I calculated the mean nearest-neighbour distance and density of states near the Fermi level of 14 crystals of space group Pmmm with PBE in CP2K, and the results are in the table below. The mean atomic mass is given by the formula alone, so it is not a calculated result.

```
crystal	mean atomic mass (u)	mean nearest-neighbour distance (Å)	DOS within 0.2 eV of the Fermi level (states/eV per atom)
CdGeH3F3	30.63	1.8433	0.1
TiCdH3F3	27.54	1.8642	0.1
Sc2Cu3Ru3C2	60.78	2.1652	0.4
ZrTaC2	74.05	2.2600	0.4
Zn4CoCu2Au	80.56	2.6224	0.5
Lu2CoPtC2	104.66	2.0677	0.5
Ta3Al5	84.72	2.7696	0.5
Ti2TaVSi4	55.00	2.5481	0.5
HfTi3Si4	54.30	2.6364	0.6
Hf2VMoSi4	77.03	2.5672	0.8
TiCoPtRu	100.74	2.6484	1.0
TaCoRuMo	109.23	2.6927	1.1
NiRu3	90.48	2.5892	1.3
CuPt3	162.20	2.7186	1.4
```

- Looking down the columns, the crystals with the higher density of states near the Fermi level usually also have the higher mean atomic mass.
- Hf2VMoSi4 and Lu2CoPtC2 go against this. The density of states near the Fermi level of Hf2VMoSi4 is higher (0.8 states/eV per atom against 0.5 states/eV per atom), but its mean atomic mass is lower than that of Lu2CoPtC2 (77.03 u against 104.66 u).
- Of HfTi3Si4 and ZrTaC2, HfTi3Si4 has the higher density of states near the Fermi level, 0.6 states/eV per atom to 0.4 states/eV per atom, and still its mean atomic mass (54.30 u) is lower than that of ZrTaC2 (74.05 u). So this pair breaks the tendency too.